Crystals that contain selenium: mean nearest-neighbour distance, density and formation energy

Here we have 7 crystals that contain selenium, and the table gives their mean nearest-neighbour distance, density and formation energy as we calculate them with PET-OMAD-S in UPET. The mean atomic mass in the table doesn't come from the calculations. We get it straight from the formula.

| crystal | structure | mean nearest-neighbour distance (Å) | density (g/cm³) | formation energy (eV/atom) | mean atomic mass (u) |
|---|---|---|---|---|---|
| HgPbTeSe | P3m1 | 2.811 | 7.112 | -0.148 | 154 |
| Tl2SiSe3 | P-1 | 2.541 | 6.598 | -0.430 | 112 |
| Zn2Hg2TeSe3 | Pm | 2.515 | 6.938 | -0.365 | 112 |
| CdSnTeSe | P3m1 | 2.766 | 5.519 | -0.292 | 109 |
| Cd2SeS | I2_12_12_1 | 2.551 | 5.288 | -0.596 | 84 |
| Li2Ga2Se3S | Cm | 2.352 | 3.982 | -0.792 | 53 |
| Li3PSe2S2 | P-42m | 2.253 | 2.741 | -0.844 | 34 |

Of all these crystals, Li3PSe2S2 shows the lowest density at 2.741 g/cm³, while HgPbTeSe reaches 7.112 g/cm³, the highest density here. If we compare any two crystals, the one with the higher density most often has the higher mean atomic mass as well. Take the mean atomic mass in u, divide by the volume per atom in Å³, and multiply by 1.6605. That gives the density in g/cm³. Group the 3 crystals that contain sulfur together, and their mean density comes to 4.004 g/cm³. The rest come to 6.542 g/cm³.